Here we compare 13 crystals that contain oxygen in terms of their band gap and minimum optical phonon frequency. The values were computed with PBEsol, using the unnamed code.

```
crystal             band gap (eV)  min. optical phonon at Γ (cm⁻¹)
Nb2VWO8 (Cmm2)                0.0                            133.3
Sr2FePbO6 (I4/m)              0.0                            -46.6
Sb4TeSO4 (Cmmm)               0.0                            -92.7
PdO (P4_2/mmc)                0.0                            157.0
MgZn3O4 (P-4m2)               1.1                            101.1
Hf3PbO8 (Immm)                1.4                             53.6
CaSc2ZrO6 (P4/mmm)            1.4                           -294.2
HfTiGe2O6 (I4mm)              1.5                           -187.8
Li3SbO4 (I4/mmm)              2.0                           -132.5
LuCuO2 (R-3m)                 2.4                            109.9
MgGeO3 (Cmcm)                 2.8                            121.3
Ba3As2O8 (R-3m)               4.3                             38.9
Mg2TiO4 (P-3m1)               4.4                             89.6
```

In this table, the band gap and the minimum optical phonon frequency show no clear relation to each other. Readers new to such tables should know that negative entries stand for imaginary frequencies. An imaginary frequency means the structure is not stable in the form given.